Table of films that contain antimony with computed electron affinity, band gap and ionisation energy

The table below lists electron affinity, band gap and ionisation energy for 11 films that contain antimony, all calculated with vdW-DF-cx in SIESTA. The structures used here had already been relaxed with PBE.

| crystal | crystal structure | film | electron affinity (eV) | band gap (eV) | ionisation energy (eV) |
|---|---|---|---|---|---|
| KMgSb(100) | P4/nmm | 9.7 Å | 2.18 | 1.1 | 3.268 |
| Ca2MgZn3Sb4(10-11) | – | 14 Å, Mg at the surface | 2.76 | 0.6 | 3.322 |
| Ca2Zn3SnSb4(10-11) | – | 14 Å, Sn at the surface | 3.13 | 0.5 | 3.612 |
| Ca2Zn3CdSb4(10-11) | – | 14 Å, Cd at the surface | 3.38 | 0.5 | 3.901 |
| CaZn2Sb2(10-11) | – | 14 Å, Zn at the surface | 3.46 | 0.4 | 3.910 |
| Ga2SbAs(010) | Pmc2_1 | 7.3 Å | 3.99 | 0.4 | 4.436 |
| GaIn3Sb4(010) | Cm | 11.5 Å | 3.94 | 0.5 | 4.472 |
| In3SbAsP(100) | Imm2 | 6.6 Å | 4.36 | 0.3 | 4.615 |
| AlGa2SbAs2(100) | I-4m2 | 8.4 Å | 3.86 | 0.9 | 4.734 |
| Al4InSb5(100) | Imm2 | 8.9 Å | 3.87 | 0.9 | 4.754 |
| GaInSb2(11-20) | P3m1 | 6.8 Å | 4.24 | 0.6 | 4.831 |

On the whole, the electron affinity follows the ionisation energy: a crystal with a higher ionisation energy usually has a larger electron affinity. Look at AlGa2SbAs2(100) and Ga2SbAs(010) to see that the rule is not strict: AlGa2SbAs2(100) has a higher ionisation energy (4.734 eV against 4.436 eV), but a smaller electron affinity (3.86 eV against 3.99 eV).